## Mean nearest-neighbour distance and formation energy for crystals of space group C2/m

Listed here are 8 crystals of space group C2/m with their mean nearest-neighbour distance and formation energy. I obtained every value from r2SCAN calculations run in VASP.

```
crystal   mean nearest-neighbour distance (Å)  formation energy (eV/atom)
CdPb3Te4                                 3.15                     −0.4745
Cu6Ag                                    2.52                      0.0604
Ni2Cu5                                   2.49                      0.0287
ZrWSn2S8                                 2.48                     −0.7727
Zr7HfC8                                  2.35                     −1.0843
NbMo5N6                                  2.17                     −0.6366
MgZnO2                                   2.11                     −2.3030
V2Zn2O7                                  1.77                     −2.2491
```

- At the top end of mean nearest-neighbour distance is CdPb3Te4 with 3.15 Å. At the bottom end is V2Zn2O7 with 1.77 Å.
- On the whole, the formation energy rises with the mean nearest-neighbour distance, though not for every pair.
- CdPb3Te4 and Cu6Ag go against this: CdPb3Te4 has the larger mean nearest-neighbour distance of the two (3.15 Å against 2.52 Å), yet its formation energy is lower (−0.4745 eV/atom against 0.0604 eV/atom).